# Crystals of the Cu3Au type: longitudinal speed of sound, density, lattice parameter a and bulk modulus

These are my PBEsol results from Quantum ESPRESSO for 10 crystals of the Cu3Au type, listing the longitudinal speed of sound, density, lattice parameter a and bulk modulus of each.

| crystal | longitudinal speed of sound (km/s) | density (g/cm³) | a (Å) | bulk modulus (GPa) |
|---|---|---|---|---|
| HfIr3 | 5.069 | 20.80 | 3.921 | 308.3 |
| RhIr3 | 5.734 | 20.28 | 3.817 | 366.5 |
| TiIr3 | 5.590 | 18.41 | 3.833 | 326.1 |
| ZrIr3 | 5.340 | 18.24 | 3.932 | 298.2 |
| Ag3Pt | 3.970 | 13.35 | 4.010 | 152.2 |
| PdRh3 | 5.961 | 12.49 | 3.808 | 271.6 |
| Ag3Pb | 3.167 | 11.48 | 4.250 | 88.4 |
| YIn3 | 3.697 | 7.57 | 4.564 | 62.9 |
| Al3Co | 7.200 | 4.37 | 3.761 | 136.7 |
| ZrAl3 | 6.939 | 4.24 | 4.069 | 109.3 |

As a rough trend, the entries with a larger lattice parameter a have a lower longitudinal speed of sound. One case that doesn't fit is ZrAl3 compared with HfIr3. The lattice parameter a of ZrAl3 is 4.069 Å and that of HfIr3 is 3.921 Å, but the longitudinal speed of sound of ZrAl3 (6.939 km/s) is higher than the 5.069 km/s of HfIr3.